**Table of surface energy and mean nearest-neighbour distance for films that contain lanthanum**

The table below holds the surface energy and mean nearest-neighbour distance of 16 films that contain lanthanum. All values were calculated with PBEsol in GPAW.

| crystal | crystal structure | film | surface energy (J/m²) | mean nearest-neighbour distance (Å) |
|---|---|---|---|---|
| LaNbSi2O8(100) | I-4m2 | 3.4 Å | 0.814 | 1.73 |
| LaC2(100) | I4/mmm | 9.7 Å | 1.143 | 1.74 |
| LaVN2F2(110) | Imma | 5.3 Å | 0.582 | 1.87 |
| KLaTiO4(100) | P4/nmm | 3.8 Å | 0.730 | 2.06 |
| LaYO3(11-20) | P3m1 | 7.6 Å | 1.148 | 2.21 |
| LaSO(110) | Cmce | 10.7 Å | 0.971 | 2.21 |
| CsLaCdN2(100) | Cmc2_1 | 3.7 Å | 0.448 | 2.25 |
| LaAgSO(100) | P4/nmm | 4.0 Å | 0.805 | 2.36 |
| LaNi2Ge2(100) | I4/mmm | 8.3 Å | 1.410 | 2.45 |
| LaRhSi3(100) | I4mm | 8.5 Å | 1.341 | 2.51 |
| LaCu2Ge2(100) | I4/mmm | 4.2 Å | 1.409 | 2.53 |
| LaRhGe3(100) | I4mm | 8.8 Å | 1.139 | 2.57 |
| LaCu2(10-11) | P6/mmm | 13.2 Å | 1.058 | 2.63 |
| LaAl3Au(100) | I4mm | 4.4 Å | 1.367 | 2.70 |
| LaY2(11-20) | P-6m2 | 3.6 Å | 1.105 | 3.39 |
| SrLa(11-20) | WC type | 15.4 Å | 0.574 | 3.53 |

The surface energy does not follow the mean nearest-neighbour distance in any clear way here. LaSO(110) and CsLaCdN2(100) have nearly the same mean nearest-neighbour distance, 2.21 Å and 2.25 Å, but clearly different values of surface energy, 0.971 J/m² and 0.448 J/m².